# Crystals of space group Aea2: band gaps

Listed below are the band gaps of 6 crystals of space group Aea2, as calculated with LDA in GPAW 26.7.0. These calculations start from structures that had already been relaxed with r2SCAN+D3(BJ). The mean atomic mass is not a result of the calculations. It follows directly from the chemical formula.

```
crystal  mean atomic mass (u)  band gap (eV)
SO2                     21.35          2.384
SeO2                    36.99          1.234
TeO2                    53.20          0.000
SI                      79.48          1.163
SeI                    102.94          0.914
TeI                    127.25          0.808
```

Across the table, a smaller band gap is mostly found in crystals whose mean atomic mass is higher. For SeI and TeO2 the tendency is reversed: mean atomic mass 102.94 u against 53.20 u, band gap 0.914 eV against 0.000 eV, so SeI has the higher mean atomic mass but the larger band gap. Along SI 1.163 eV, SeI 0.914 eV, TeI 0.808 eV, where one element moves down its group of the periodic table, the band gap goes down at every step.